### Computed values of mean nearest-neighbour distance, minimum direct gap, surface energy and ionisation energy for films that contain cadmium

The table lists the mean nearest-neighbour distance, minimum direct gap, surface energy and ionisation energy of 6 films that contain cadmium, calculated with PBEsol+D3 in SIESTA.

\begin{tabular}{lrrrrrr}
\hline
crystal & crystal structure & film & mean nearest-neighbour distance (Å) & minimum direct gap (eV) & surface energy (J/m²) & ionisation energy (eV) \\
\hline
Zn2CdO3(100) & Cmc2\_1 & 10.1 Å & 1.96 & 1.1 & 1.522 & 6.292 \\
CdO(11-20) & wurtzite & 5.4 Å & 2.14 & 0.9 & 1.215 & 5.817 \\
CaCdF4(100) & Pmmn & 5.8 Å & 2.28 & 3.8 & 0.907 & 6.559 \\
CdS(11-20) & wurtzite & 6.2 Å & 2.47 & 2.3 & 0.660 & 5.986 \\
CdTe(11-20) & wurtzite & 4.6 Å & 2.75 & 2.6 & 0.389 & 5.504 \\
HgCdTe2(100) & Pmn2\_1 & 9.2 Å & 2.77 & 1.5 & 0.361 & 5.183 \\
\hline
\end{tabular}

The order of the crystals by mean nearest-neighbour distance is the exact reverse of their order by surface energy. With 1.522 J/m², Zn2CdO3(100) has the highest surface energy of all, while the surface energy of HgCdTe2(100), 0.361 J/m², is the lowest in the table.